For 12 point defects in crystals that contain palladium, we calculated the distance to the site's neighbours and change in volume per atom with r2SCAN as implemented in VASP.

```
crystal      crystal structure                      defect  mean distance to neighbours (Å)  change in volume (%)
AlPd                 CsCl type  Hg-doped, cell of 32 atoms                            2.788                 1.669
ZrTiPd2Si4                  Pm                    12.5% Ge                            2.731                 1.455
PdPtSi2                 P2_1/m                    12.5% Ge                            2.657                 1.177
Pd2Pt2Si3Ge                 Pm                    12.5% Au                            2.740                 0.799
Cu4Pd                   P4_2/m  Li-doped, cell of 40 atoms                            2.611                -0.029
Al2Pd             antifluorite                      25% Pt                            2.550                -0.144
LaPd2Sb2                P4/nmm  Hf-doped, cell of 30 atoms                            3.620                -0.208
CoPdO2                    R-3m                    14.3% Fe                            1.931                -0.297
Ni2Pd4Ge3                 Amm2                    6.25% Li                            2.538                -0.644
Ba2Pd4BiAs3               I4mm                    12.5% Cu                            2.563                -0.659
ScPd6Sb                 P4/mmm  As-doped, cell of 32 atoms                            2.810                -0.795
Pd                         fcc                    6.25% Cu                            2.734                -1.291
```

Across the table, the change in volume per atom spans from -1.291 % for Pd with 6.25% Cu up to 1.669 % for Hg-doped AlPd. The data give no clear sign that the change in volume per atom depends on the distance to the site's neighbours. Averaged over the 3 crystals that contain silicon, the change in volume per atom is 1.144 %, against -0.266 % for the rest.